We calculated the transverse speed of sound, shear modulus and volume per atom of 8 crystals that contain indium. The method was WC, and the program was SIESTA 5.4.2. The results fill the table below.

<table>
<tr><th>crystal</th><th>structure</th><th>transverse speed of sound (km/s)</th><th>shear modulus (GPa)</th><th>volume per atom (Å³)</th></tr>
<tr><td>InPt3</td><td>Cu3Au type</td><td>1.98</td><td>70.80</td><td>16.1</td></tr>
<tr><td>AlInS3</td><td>R3c</td><td>3.13</td><td>39.40</td><td>19.6</td></tr>
<tr><td>Al2GaInSe6</td><td>R3</td><td>2.42</td><td>31.10</td><td>22.3</td></tr>
<tr><td>AlInP2</td><td>P-4m2</td><td>3.21</td><td>37.76</td><td>23.1</td></tr>
<tr><td>In6SbAs2P3</td><td>P31m</td><td>2.26</td><td>26.41</td><td>28.1</td></tr>
<tr><td>GaInAg2Te4</td><td>I-4</td><td>1.60</td><td>15.11</td><td>32.1</td></tr>
<tr><td>GaIn3Sb4</td><td>P-43m</td><td>1.97</td><td>21.52</td><td>33.7</td></tr>
<tr><td>InSb</td><td>zinc blende</td><td>1.92</td><td>20.53</td><td>35.2</td></tr>
</table>

The volume per atom ranges from 16.1 Å³ for InPt3 up to 35.2 Å³ for InSb. As a rule, the shear modulus goes down as the volume per atom goes up. It is a tendency, not a law. AlInP2 and Al2GaInSe6 go against the trend. The volume per atom is 23.1 Å³ for AlInP2 and 22.3 Å³ for Al2GaInSe6. But the shear modulus is 37.76 GPa for AlInP2 and 31.10 GPa for Al2GaInSe6, so it is higher for AlInP2. On average, the volume per atom is 32.3 Å³ for the 3 crystals that contain antimony, and 22.6 Å³ for the others.

Keep in mind that a calculated crystal is not always a real one. These results do not show whether each can be made, and some exist only on paper.